Below are 11 crystals that contain potassium. Their elastic constant C44, longitudinal speed of sound and formation energy come from calculations with MACE-MPA-0, run in MACE.

```json
[
  {"crystal": "KNbO3 (cubic perovskite)", "C44 (GPa)": 84.28, "longitudinal speed of sound (km/s)": 8.11, "formation energy (eV/atom)": -2.590},
  {"crystal": "KAsO2 (R-3m)", "C44 (GPa)": 37.48, "longitudinal speed of sound (km/s)": 5.83, "formation energy (eV/atom)": -1.171},
  {"crystal": "K2Ca2AsP (P4mm)", "C44 (GPa)": 4.59, "longitudinal speed of sound (km/s)": 4.01, "formation energy (eV/atom)": -0.826},
  {"crystal": "KHf2TiO6 (Fm-3m)", "C44 (GPa)": 54.71, "longitudinal speed of sound (km/s)": 6.36, "formation energy (eV/atom)": -2.716},
  {"crystal": "KInS2 (I4/mcm)", "C44 (GPa)": 9.18, "longitudinal speed of sound (km/s)": 3.53, "formation energy (eV/atom)": -0.920},
  {"crystal": "K5Sr2As3 (I4/mmm)", "C44 (GPa)": 9.98, "longitudinal speed of sound (km/s)": 3.42, "formation energy (eV/atom)": -0.575},
  {"crystal": "KCeTiO4 (P4/nmm)", "C44 (GPa)": 35.54, "longitudinal speed of sound (km/s)": 5.46, "formation energy (eV/atom)": -3.091},
  {"crystal": "KBa2BrO6 (Fm-3m)", "C44 (GPa)": 25.52, "longitudinal speed of sound (km/s)": 4.79, "formation energy (eV/atom)": -1.431},
  {"crystal": "KFe2S6 (Fd-3m)", "C44 (GPa)": 13.40, "longitudinal speed of sound (km/s)": 4.36, "formation energy (eV/atom)": -0.228},
  {"crystal": "KLi2Ta2Nb2AgO12 (R3)", "C44 (GPa)": 19.20, "longitudinal speed of sound (km/s)": 4.41, "formation energy (eV/atom)": -2.531},
  {"crystal": "K2TaNbO6 (P4/mmm)", "C44 (GPa)": 88.73, "longitudinal speed of sound (km/s)": 7.42, "formation energy (eV/atom)": -2.704}
]
```

For the formation energy, the two ends of the range are KFe2S6 and KCeTiO4. KFe2S6 sits at the top with -0.228 eV/atom, and KCeTiO4 sits at the bottom with -3.091 eV/atom. Compare the columns for longitudinal speed of sound and formation energy. Where the longitudinal speed of sound is higher, the formation energy is mostly lower. Not every pair fits. Compare KNbO3 (longitudinal speed of sound 8.11 km/s, formation energy -2.590 eV/atom) with KCeTiO4 (longitudinal speed of sound 5.46 km/s, formation energy -3.091 eV/atom). The longitudinal speed of sound is higher for KNbO3, and yet the formation energy is higher.